We ran PBEsol calculations in GPAW with local orbitals for 10 films with (110) faces. The table shows the resulting electron affinity, minimum direct gap, ionisation energy and surface energy.

```
crystal       crystal structure    film  electron affinity (eV)  minimum direct gap (eV)  ionisation energy (eV)  surface energy (J/m²)
MgSe(110)           zinc blende   4.2 Å                    3.29                    3.308                   6.567                   0.50
SiS2(110)                 I-42d   9.5 Å                    3.99                    2.410                   6.392                   0.79
BeSe(110)           zinc blende   3.6 Å                    1.51                    4.675                   6.190                   0.69
AgCl(110)             rock salt  15.4 Å                    4.70                    0.823                   5.500                   0.47
CuInS2(110)               I-42d   3.9 Å                    3.80                    1.466                   5.262                   0.53
GaCuSe2(110)              I-42d   5.9 Å                    4.48                    0.974                   5.150                   0.49
MgCdS2(110)              P4/mmm  10.6 Å                    4.57                    1.444                   5.010                   0.49
InAs(110)           zinc blende   6.5 Å                    4.48                    0.955                   4.853                   0.62
HgTe(110)           zinc blende   6.9 Å                    4.01                    0.810                   4.816                   0.25
GaSb(110)           zinc blende  13.0 Å                    3.92                    0.756                   4.385                   0.58
```

- Crystals with a higher ionisation energy tend to have a larger minimum direct gap as well.
- Compare AgCl(110) (ionisation energy 5.500 eV, minimum direct gap 0.823 eV) with MgCdS2(110) (ionisation energy 5.010 eV, minimum direct gap 1.444 eV). AgCl(110) has the higher ionisation energy, yet the smaller minimum direct gap.
- The mean minimum direct gap is 2.986 eV for the 3 crystals that contain selenium. It is 1.238 eV for the remaining crystals.